**Crystals of space group P-6m2 compared by net spin moment per atom, volume per atom and density**

VASP calculations at the PBEsol level gave the net spin moment per atom, volume per atom and density of the 14 crystals of space group P-6m2 listed here.

```
crystal	net moment per atom (μB)	volume per atom (Å³)	density (g/cm³)
Ti2Co2SiGe	0.400	13.161	6.610
CsRbNi2Cl6	0.400	24.673	3.691
Cr6AlSiC4	0.268	9.858	5.827
Fe4Sb2TeSe	0.619	16.240	8.608
Co2Ni2SiGe	0.079	10.851	8.569
TaCrN2	0.175	9.426	11.493
NbV4MoC6	0.000	9.634	6.675
Mn3Pd	0.370	11.533	9.763
ZrCo6NiGe5	0.053	12.525	8.839
GdYTe2	2.095	28.756	7.238
Fe2SbSe	0.582	15.503	8.366
Sc2CoGeN4	0.271	11.966	4.814
NiCu	0.263	10.853	9.351
Co6NiIr	1.303	10.899	11.513
```

GdYTe2 has the largest volume per atom in the table (28.756 Å³), and TaCrN2 has the smallest (9.426 Å³). Volume per atom and net spin moment per atom mostly rise together here. Compare ZrCo6NiGe5 and Cr6AlSiC4: the volume per atom is 12.525 Å³ against 9.858 Å³, the net spin moment per atom 0.053 μB against 0.268 μB, so ZrCo6NiGe5 combines a larger volume per atom with a net spin moment per atom that is smaller. The tendency also fails for Ti2Co2SiGe and Co6NiIr. Although the volume per atom of Ti2Co2SiGe is larger (13.161 Å³ against 10.899 Å³), its net spin moment per atom is smaller (0.400 μB against 1.303 μB for Co6NiIr). Co2Ni2SiGe (10.851 Å³) and Co6NiIr (10.899 Å³) nearly match in volume per atom. In net spin moment per atom they differ clearly, 0.079 μB against 1.303 μB.

That a crystal appears here does not mean it can be made. Some exist only on paper, and these calculations do not decide the question.